Calculations with LDA in SIESTA 5.4.2 supplied the estimated Vickers hardness, volume per atom, minimum optical phonon frequency and transverse speed of sound of the 12 crystals that contain gallium shown in the table.

| crystal | structure | estimated Vickers hardness (GPa) | volume per atom (Å³) | min. optical phonon at Γ (cm⁻¹) | transverse speed of sound (km/s) |
|---|---|---|---|---|---|
| GaInSb2 | R3m | 3.83 | 31.106 | 36.14 | 2.105 |
| GaAlSb2 | P-4m2 | 4.79 | 28.476 | 58.04 | 2.535 |
| GaInAs2 | P3m1 | 4.98 | 25.187 | 45.31 | 2.443 |
| Al2GaSb2As | P3m1 | 5.17 | 26.518 | 43.68 | 2.724 |
| Ga2SbAs | P-4m2 | 5.49 | 25.339 | 61.80 | 2.566 |
| AlGa2As3 | I-4m2 | 6.53 | 22.473 | 72.85 | 3.000 |
| GaAs | wurtzite | 6.61 | 22.374 | 54.87 | 2.862 |
| GaP | wurtzite | 8.16 | 19.891 | 75.93 | 3.585 |
| AlGaPN | Pmm2 | 9.97 | 14.859 | 152.99 | 4.083 |
| GaInN2 | P-4m2 | 10.72 | 13.152 | 143.91 | 3.246 |
| GaBP2 | P-4m2 | 13.16 | 15.344 | 167.60 | 4.755 |
| GaN | wurtzite | 16.73 | 11.199 | 137.54 | 4.218 |

The transverse speed of sound ranges from 2.105 km/s for GaInSb2 to 4.755 km/s for GaBP2. In most pairs of crystals, the one whose transverse speed of sound is higher also has the higher estimated Vickers hardness. GaAlSb2 has a higher transverse speed of sound than GaInAs2 (2.535 km/s against 2.443 km/s), yet its estimated Vickers hardness is lower, at 4.79 GPa against 4.98 GPa. Averaged over the 3 crystals that contain phosphorus, the transverse speed of sound is 4.141 km/s, compared with 2.855 km/s for the remaining entries.